The table below lists the density and lattice parameter a of 7 crystals of space group P3m1 that contain tellurium, as I calculated them with rev-vdW-DF2 in Quantum ESPRESSO 7.5. The column with the mean atomic mass is taken from the formula, not from the calculations.

```
crystal       density (g/cm³)  a (Å)  mean atomic mass (u)
Ta2NbReTe8               8.59   3.67                 138.5
Re4Te7Se                 9.32   3.65                 143.1
Mo2Sn2Te5Se3             6.89   3.63                 108.7
WMo2SnTe8                7.81   3.57                 126.3
Ti3MoTe4Se4              6.11   3.54                  88.8
NbWTe2Se2                8.03   3.50                 115.0
ReMo3Te3S5               6.99   3.27                  84.8
```

- The lattice parameter a ranges from 3.27 Å for ReMo3Te3S5 to 3.67 Å for Ta2NbReTe8.
- I find that a larger lattice parameter a usually goes with a higher mean atomic mass here.
- One deviation concerns Ta2NbReTe8 and Re4Te7Se: with 3.67 Å against 3.65 Å, Ta2NbReTe8 has the larger lattice parameter a, yet its mean atomic mass, 138.5 u, is lower than the 143.1 u of Re4Te7Se.